Calculated volume per atom, Poisson's ratio and transverse speed of sound of crystals that contain phosphorus

We list below the volume per atom, Poisson's ratio and transverse speed of sound of 12 crystals that contain phosphorus. None of these numbers is measured: all come from PET-OMat-S+D3(BJ) calculations run in UPET 0.3.1.

```
crystal         structure  volume per atom (Å³)  Poisson's ratio  transverse speed of sound (km/s)
Cd2As3P                C2                24.083           0.3038                             1.836
Ga2In2Sb2AsP           Pm                27.904           0.2932                             2.172
In4SbAsP2            Amm2                28.580           0.2958                             2.199
AlIn3SbAsP2            Pm                26.989           0.3028                             2.307
Al2InSbP2            Imm2                24.329           0.3018                             2.759
Mg2PI                R-3m                22.685           0.2442                             2.802
AlGa2In3P6           P3m1                22.828           0.2813                             2.952
AlGa2In2AsP4           Cm                22.636           0.2728                             2.973
Al3In2AsP4            R3m                22.749           0.2886                             3.148
Al2AsP                R3m                21.464           0.2764                             3.712
BP            zinc blende                11.405           0.1339                             7.148
BP                   R-3m                11.459           0.1368                             7.168
```

Of all the crystals in the table, Cd2As3P has the highest Poisson's ratio, 0.3038, and BP (zinc blende) the lowest, 0.1339. On the whole, the Poisson's ratio is higher where the volume per atom is larger, although this is a tendency and not a strict rule.

Ga2In2Sb2AsP and Cd2As3P go against the tendency. Although the volume per atom of Ga2In2Sb2AsP is larger (27.904 Å³ versus 24.083 Å³), its Poisson's ratio is lower than that of Cd2As3P (0.2932 versus 0.3038). Of the crystals in the table, 7 contain indium. Their mean Poisson's ratio is 0.2909, while that of the others is 0.2190.